The table lists the calculated density and mean nearest-neighbour distance of 12 crystals that contain mercury, obtained at the PBEsol level with VASP 6.6.1. The mean atomic mass in the table was not a result of the calculations. It followed directly from the chemical formula.

| crystal | structure | density (g/cm³) | mean nearest-neighbour distance (Å) | mean atomic mass (u) |
|---|---|---|---|---|
| ZnHgO2 | I4_1/amd | 10.2 | 2.10 | 74.49 |
| MnHgS2 | Cm | 5.9 | 2.39 | 79.91 |
| Zn3Hg2SeS4 | Imm2 | 6.0 | 2.39 | 80.45 |
| MgHgAsBr | R3m | 5.3 | 2.56 | 94.93 |
| Cd3Hg5S8 | P3m1 | 6.6 | 2.54 | 99.79 |
| Zn2Hg2Te2SeS | P3m1 | 6.8 | 2.50 | 112.27 |
| Cd3HgTe3S | P3m1 | 6.2 | 2.71 | 119.08 |
| MgHg4Se5 | I-4m2 | 7.1 | 2.63 | 122.15 |
| HgMo4Pb | C2/m | 12.7 | 2.73 | 131.93 |
| HgPbTeS | Pmm2 | 8.1 | 2.75 | 141.86 |
| Hg4Te2SeS | P4/mmm | 9.9 | 2.90 | 146.07 |
| Hg2PdPt3Te6 | P-3m1 | 10.7 | 2.66 | 154.87 |

Among these crystals, Hg4Te2SeS had the largest mean nearest-neighbour distance, at 2.90 Å, and ZnHgO2 the smallest, at 2.10 Å. Broadly, the crystals with the larger mean nearest-neighbour distances were also those with the higher mean atomic masses. One exception was MgHgAsBr compared with Zn2Hg2Te2SeS. Its mean nearest-neighbour distance was larger, at 2.56 Å versus 2.50 Å, but its mean atomic mass, at 94.93 u, was lower than the 112.27 u of Zn2Hg2Te2SeS.